## Crystals of four elements: minimum direct gaps

We used GPAW with PBE0@PBE to calculate the minimum direct gaps of 7 crystals of four elements. The table shows the values. The crystal structures had been relaxed beforehand with PBEsol. Mean atomic masses are taken from the formulas, not from the calculations.

| crystal | structure | minimum direct gap (eV) | mean atomic mass (u) |
|---|---|---|---|
| AlGaIn2As4 | I-4 | 1.6 | 78.25 |
| KYHf2S6 | Amm2 | 2.9 | 67.73 |
| YTaGe2O6 | Fm-3m | 3.4 | 51.11 |
| MgZnCd2S4 | P222_1 | 3.6 | 55.34 |
| Sr2CdTeO6 | C2/m | 4.0 | 51.12 |
| ZrAl2PbO6 | P4/mmm | 4.7 | 44.84 |
| Cs2LiBiBr6 | Fm-3m | 4.8 | 96.12 |

The minimum direct gap and the mean atomic mass show no clear relation in this table.